We look at 9 films with (110) faces. Their work function and density of states near the Fermi level were calculated with vdW-DF-C09. The code was SIESTA 5.4.2. The structures used here come from an earlier relaxation with PBE.

| crystal | crystal structure | film | work function (eV) | DOS within 0.2 eV of the Fermi level (states/eV per atom) |
|---|---|---|---|---|
| Hf3TiC2N2(110) | P4mm | 11.4 Å | 3.0 | 0.237 |
| Sc2BC2(110) | – | 9 Å, Sc at the surface | 3.3 | 0.314 |
| ScVSi4(110) | F222 | 4.2 Å | 3.9 | 0.579 |
| LuAuSn(110) | half-Heusler | 11.8 Å | 3.9 | 0.434 |
| WSi2(110) | I4/mmm | 11.4 Å | 4.3 | 0.472 |
| GaInSe2(110) | P4/mmm | 11.5 Å | 4.7 | 0.399 |
| LiScBC2(110) | – | 9 Å, Li at the surface | 4.8 | 0.366 |
| ScGaBC2(110) | – | 9 Å, Ga at the surface | 5.0 | 0.347 |
| ScBeBC2(110) | – | 9 Å, Be at the surface | 5.6 | 0.434 |

Is density of states near the Fermi level related to work function in this table? Not in any clear way. For the 5 crystals that contain carbon, the mean density of states near the Fermi level comes to 0.340 states/eV per atom. For all other crystals, it comes to 0.471 states/eV per atom.